## Summary: formation energies of crystals that contain hafnium

For 16 crystals that contain hafnium I computed the formation energies with PBEsol in VASP. The table gives the results. The mean atomic mass requires no calculation beyond the formula itself.

```
crystal             mean atomic mass (u)  formation energy (eV/atom)
HfMnSi2Pb2 (C2/m)                  117.3                      0.1889
ZrHfSe4 (R-3m)                      97.6                     -1.0604
Hf3Ti3Al2Ni (Amm2)                  88.0                     -0.2921
HfTiPb2N4 (Pmc2_1)                  87.1                     -0.7317
ZrHfSiC (P4/mmm)                    77.5                     -0.4345
HfMoCN (R3m)                        75.1                     -0.8902
Hf4Ti3N7 (C2/m)                     68.3                     -1.9518
HfCrSiC (R3m)                       67.6                     -0.3708
Zr3Hf2NbN6 (P3m1)                   67.3                     -1.8238
CaHfN2 (I4_1/amd)                   61.6                     -1.6575
KEuHfMoO6 (F-43m)                   56.1                     -2.7862
Hf2TiNbO8 (P1)                      52.1                     -3.2742
ZrHfMo2O8 (C222)                    49.1                     -2.6236
ZrHfNb2O8 (Pmm2)                    48.6                     -3.0177
HfTiO4 (C2/m)                       48.4                     -3.3922
NaLi7HfO6 (P1)                      23.1                     -2.2053
```

Of all entries, HfMnSi2Pb2 shows the highest formation energy, at 0.1889 eV/atom, while the lowest formation energy belongs to HfTiO4, at -3.3922 eV/atom. Most crystals with a higher formation energy also have a higher mean atomic mass.

HfCrSiC and ZrHfSe4 go against this. HfCrSiC has the higher formation energy of the two (-0.3708 eV/atom against -1.0604 eV/atom), but its mean atomic mass of 67.6 u is lower than the 97.6 u of ZrHfSe4. The 6 crystals that contain oxygen have a mean formation energy of -2.8832 eV/atom, the others one of -0.9024 eV/atom.